### Work function and density of states near the Fermi level of films with (010) faces

The work function and density of states near the Fermi level shown for these 10 films with (010) faces come from LDA calculations run in VASP. Relaxation of the crystal structures was done first, with r2SCAN.

| crystal | crystal structure | film | work function (eV) | DOS within 0.2 eV of the Fermi level (states/eV per atom) |
|---|---|---|---|---|
| ReW3(010) | Immm | 8.9 Å | 5.211 | 0.988 |
| NiSi(010) | Pmmn | 14.6 Å | 5.087 | 0.324 |
| TaW(010) | Cmme | 11.5 Å | 5.054 | 0.809 |
| MoAsP(010) | Cmc2_1 | 11.5 Å | 4.966 | 0.348 |
| TiGe2(010) | Fddd | 10.7 Å | 4.818 | 0.545 |
| TiTaAl2C4(010) | C2/m | 4.6 Å | 4.796 | 0.512 |
| Ta5NbC3N3(010) | Amm2 | 13.6 Å | 4.765 | 0.351 |
| TiSiGe(010) | Fdd2 | 6.5 Å | 4.203 | 1.053 |
| TiSi(010) | Cmmm | 10.3 Å | 3.893 | 0.776 |
| Zr2NbCN2(010) | Imm2 | 9.1 Å | 3.088 | 0.365 |

The density of states near the Fermi level does not follow the work function in any clear way here. A near match in work function (5.087 eV for NiSi(010), 5.054 eV for TaW(010)) comes with a clear gap in density of states near the Fermi level (0.324 states/eV per atom against 0.809 states/eV per atom). Of the crystals listed, TiSiGe(010) has the highest density of states near the Fermi level, at 1.053 states/eV per atom, and NiSi(010) the lowest, at 0.324 states/eV per atom. A mean density of states near the Fermi level of 0.409 states/eV per atom holds for the 3 crystals that contain carbon, and one of 0.692 states/eV per atom for the others.